Maximum gap near the Fermi level, change in volume per atom and distance to the site's neighbours in a set of point defects in crystals that contain silicon

For 11 point defects in crystals that contain silicon, the maximum gap near the Fermi level, change in volume per atom and distance to the site's neighbours were calculated with r2SCAN using the unnamed plane-wave code. The results are collected in the following table.

\begin{tabular}{lrrrrr}
\hline
crystal & crystal structure & defect & max. gap near the Fermi level (eV) & change in volume (\%) & mean distance to neighbours (Å) \\
\hline
Si2GeN4 & Imma & S-doped, cell of 28 atoms & 1.530 & 5.273 & 2.2129 \\
GaCuSiO4 & Cc & Pb-doped, cell of 42 atoms & 0.782 & 4.048 & 2.3679 \\
Si3Ge11 & Cm & Sb-doped, cell of 28 atoms & 0.511 & 2.799 & 2.6426 \\
HfSiO4 & I4\_1/amd & W-doped, cell of 48 atoms & 3.207 & 2.310 & 1.8688 \\
SiO2 & P4\_2/mnm & P-doped, cell of 24 atoms & 2.889 & 2.271 & 1.8477 \\
BeAg2SiS4 & I-4 & In-doped, cell of 40 atoms & 2.523 & 2.104 & 2.4440 \\
Si4Sn & R3m & Al-doped, cell of 40 atoms & 0.331 & 0.430 & 2.4473 \\
MoSiSn & P3\_212 & Al-doped, cell of 27 atoms & 0.252 & -1.366 & 2.6993 \\
SiC & P6\_3mc & 25\% N & 1.667 & -1.610 & 1.8683 \\
SiSn6O8 & F-43m & 16.7\% Bi & 0.310 & -1.967 & 2.1860 \\
Si4Ge & R-3m & B-doped, cell of 40 atoms & 0.649 & -2.189 & 2.1048 \\
\hline
\end{tabular}

The distance to the site's neighbours ranges from 1.8477 Å for P-doped SiO2 to 2.6993 Å for Al-doped MoSiSn. The data suggest an inverse link between distance to the site's neighbours and maximum gap near the Fermi level, in the sense that a smaller maximum gap near the Fermi level is mostly found together with a larger distance to the site's neighbours. A counterexample is provided by In-doped BeAg2SiS4 and B-doped Si4Ge. The former has the larger distance to the site's neighbours, 2.4440 Å as opposed to 2.1048 Å, but the larger maximum gap near the Fermi level, 2.523 eV as opposed to 0.649 eV.